Calculations with PET-MAD-S 1.6+D3(BJ) in UPET gave the density and elastic constant C13 of 9 crystals that contain arsenic. The table below shows the results.

| crystal | structure | density (g/cm³) | C13 (GPa) |
|---|---|---|---|
| SbAsI6 | R3 | 5.1 | 6 |
| Cs5Ca2As3 | I4/mmm | 4.2 | 11 |
| GaAs | wurtzite | 5.3 | 27 |
| Al3Ga4As7 | R3m | 4.7 | 33 |
| Ga5SbAs2P2 | R3m | 5.0 | 33 |
| AlAs | wurtzite | 3.7 | 33 |
| Al4SbAs3 | R3m | 3.9 | 33 |
| Al5AsP4 | R3m | 2.7 | 39 |
| CaAlAsO | P6_3mc | 3.6 | 44 |

GaAs has the highest density in the table (5.3 g/cm³). The lowest belongs to Al5AsP4 (2.7 g/cm³). The table shows a tendency. The higher the elastic constant C13, the lower the density, in most cases. Ga5SbAs2P2 and Cs5Ca2As3 are an exception. Ga5SbAs2P2 has the higher elastic constant C13 (33 GPa against 11 GPa). Yet its density is higher, at 5.0 g/cm³ against 4.2 g/cm³.